**Minimum direct gap, ionisation energy and electron affinity for a set of films with (11-20) faces**

For 9 films with (11-20) faces, the minimum direct gap, ionisation energy and electron affinity below were calculated with LAK in VASP. The structures had been relaxed beforehand with a different method, PBEsol.

```
crystal             crystal structure    film  minimum direct gap (eV)  ionisation energy (eV)  electron affinity (eV)
LiAg2BrCl2(11-20)                P3m1   7.7 Å                     2.90                    6.52                    3.70
Cd2SeS(11-20)                    P3m1  10.5 Å                     2.21                    6.24                    4.02
MgCd4Te2Se3(11-20)                R3m   8.8 Å                     2.10                    5.84                    3.74
Mg3P2(11-20)                    P-3m1  12.4 Å                     1.65                    4.55                    2.91
Pb2TeSe(11-20)                   R-3m   4.4 Å                     1.64                    4.83                    3.29
YHSe(11-20)                     P-6m2   3.8 Å                     1.54                    5.99                    4.45
InAlN2(11-20)                     R3m   9.9 Å                     1.49                    5.39                    4.01
ZnHg4Se5(11-20)                   R3m   8.5 Å                     1.11                    5.59                    4.48
BiSb(11-20)                       R3m   6.7 Å                     0.30                    4.49                    4.19
```

As a tendency, the minimum direct gap is larger where the ionisation energy is higher. Compare ZnHg4Se5(11-20) and Mg3P2(11-20): ZnHg4Se5(11-20) has the higher ionisation energy (5.59 eV, 4.55 eV), but the smaller minimum direct gap (1.11 eV, 1.65 eV). Compare Mg3P2(11-20) (ionisation energy 4.55 eV, minimum direct gap 1.65 eV) with BiSb(11-20) (ionisation energy 4.49 eV, minimum direct gap 0.30 eV): close in ionisation energy, clearly apart in minimum direct gap.